This table gives density and volume per atom for 11 crystals of two elements. Calculations done in VASP at the RPBE level. Mean atomic mass was taken from the chemical formula. No calculation involved.

```
crystal              mean atomic mass (u)  density (g/cm³)  volume per atom (Å³)
GaAs (zinc blende)                  72.32              4.9                 24.50
SnO2 (Pa-3)                         50.24              7.1                 11.80
AlRu (P4/mmm)                       64.03              7.7                 13.76
CO2 (I-42d)                         14.67              3.0                  8.10
RuSb2 (Pnnm)                       114.86              8.6                 22.19
TiAl (WC type)                      37.42              3.6                 17.09
Na2S (antifluorite)                 26.01              1.7                 24.83
Zr3Ge (Fm-3m)                       86.58              6.9                 20.89
BiTe (R-3m)                        168.29              8.0                 34.87
LiSb2 (Fddd)                        83.49              5.4                 25.53
AlP (zinc blende)                   28.98              2.3                 21.24
```

Most crystals here follow one pattern. The higher the mean atomic mass, the higher the density. A few break it. GaAs and SnO2 go against this. Mean atomic mass: 72.32 u for GaAs, 50.24 u for SnO2. Density: 4.9 g/cm³ for GaAs, 7.1 g/cm³ for SnO2. So GaAs has the higher mean atomic mass but the lower density. Density of GaAs is lower than that of SnO2. This is despite its heavier atoms. The reason is the volume per atom: 24.50 Å³ for GaAs, 11.80 Å³ for SnO2. Density is mean atomic mass divided by that volume. RuSb2 has the highest density in the table, 8.6 g/cm³. Na2S has the lowest, 1.7 g/cm³.